For 14 crystals with the rock-salt structure we calculated the longitudinal speed of sound and mean nearest-neighbour distance with WC in SIESTA, and the results are gathered in the table below.

```
crystal,longitudinal speed of sound (km/s),mean nearest-neighbour distance (Å)
CsH,2.445,3.13
RbH,2.770,2.97
ZnTe,4.082,2.82
KH,4.427,2.81
ZrAs,5.677,2.71
SnO,4.704,2.53
NaH,5.990,2.41
InN,6.026,2.34
ZrN,8.120,2.29
ZnO,5.873,2.13
GaN,8.000,2.13
TiN,10.176,2.11
NiO,6.181,2.07
LiH,11.021,2.00
```

Looking at the mean nearest-neighbour distance, the values span from 2.00 Å for LiH to 3.13 Å for CsH. As a rule of thumb for this table, a higher longitudinal speed of sound goes along with a smaller mean nearest-neighbour distance, though not in every case. InN and ZnO break the pattern: InN has the higher longitudinal speed of sound of the two (6.026 km/s versus 5.873 km/s), and still its mean nearest-neighbour distance (2.34 Å) is larger than that of ZnO (2.13 Å). ZrN and NiO also go against the tendency. The longitudinal speed of sound of ZrN is higher at 8.120 km/s, compared with 6.181 km/s for NiO, but its mean nearest-neighbour distance is larger, 2.29 Å against 2.07 Å. A clean trend appears in the series LiH 2.00 Å, NaH 2.41 Å, KH 2.81 Å, RbH 2.97 Å, CsH 3.13 Å: as one element is exchanged for the next one down its group, the mean nearest-neighbour distance goes up at each step.